For 7 sheets that contain selenium, I give the work function and density of states near the Fermi level below. These are calculated values, obtained with LDA as implemented in GPAW 26.7.0. I used structures that had already been relaxed with rev-vdW-DF2.

```json
[
  {"crystal": "ReMoSe4", "form": "2 layers", "work function (eV)": 4.51, "DOS within 0.2 eV of the Fermi level (states/eV per atom)": 0.443},
  {"crystal": "MnPSe3", "form": "single layer", "work function (eV)": 4.85, "DOS within 0.2 eV of the Fermi level (states/eV per atom)": 0.425},
  {"crystal": "HfNbTe2Se2", "form": "single layer", "work function (eV)": 4.92, "DOS within 0.2 eV of the Fermi level (states/eV per atom)": 0.547},
  {"crystal": "PtTeSe", "form": "3 layers", "work function (eV)": 5.31, "DOS within 0.2 eV of the Fermi level (states/eV per atom)": 0.333},
  {"crystal": "CrPt3Se8", "form": "single layer", "work function (eV)": 5.54, "DOS within 0.2 eV of the Fermi level (states/eV per atom)": 0.514},
  {"crystal": "MnSeS", "form": "2 layers", "work function (eV)": 5.61, "DOS within 0.2 eV of the Fermi level (states/eV per atom)": 0.511},
  {"crystal": "TaSnSe4", "form": "2 layers", "work function (eV)": 5.67, "DOS within 0.2 eV of the Fermi level (states/eV per atom)": 0.407}
]
```

Of all entries, HfNbTe2Se2 shows the highest density of states near the Fermi level, 0.547 states/eV per atom. At the other end is PtTeSe, with 0.333 states/eV per atom. In this table, the work function and the density of states near the Fermi level show no clear relation.